# Poisson's ratio and elastic constant C44 of crystals that contain vanadium

All of the numbers in the following table come from calculations with PET-OMAD-S, run in UPET. They give the Poisson's ratio and elastic constant C44 of 9 crystals that contain vanadium.

\begin{tabular}{lrrr}
\hline
crystal & structure & Poisson's ratio & C44 (GPa) \\
\hline
Zr2VN3 & P-3m1 & 0.29 & 182 \\
TaVN2 & P-6 & 0.26 & 177 \\
ZrVC2 & P4/mmm & 0.24 & 132 \\
V4InC3 & P6\_3/mmc & 0.25 & 125 \\
TaVWC2 & R3m & 0.30 & 114 \\
V3Si & Pm-3n & 0.30 & 81 \\
Ta2VMoC2 & P3m1 & 0.31 & 67 \\
V3Ge & Pm-3n & 0.32 & 64 \\
V4W3 & I4/mmm & 0.39 & 36 \\
\hline
\end{tabular}

If we sort the table by elastic constant C44, Zr2VN3 comes out on top with 182 GPa, and V4W3 sits at the bottom with 36 GPa. In most cases, the crystal with the higher Poisson's ratio of a pair is also the one whose elastic constant C44 is lower, so one property tends to fall as the other rises. We should not expect the rule to hold for every pair. For Zr2VN3 and ZrVC2, the Poisson's ratio values are 0.29 and 0.24, so Zr2VN3 has the higher one, but the elastic constant C44 values are 182 GPa and 132 GPa, and the elastic constant C44 of Zr2VN3 is higher.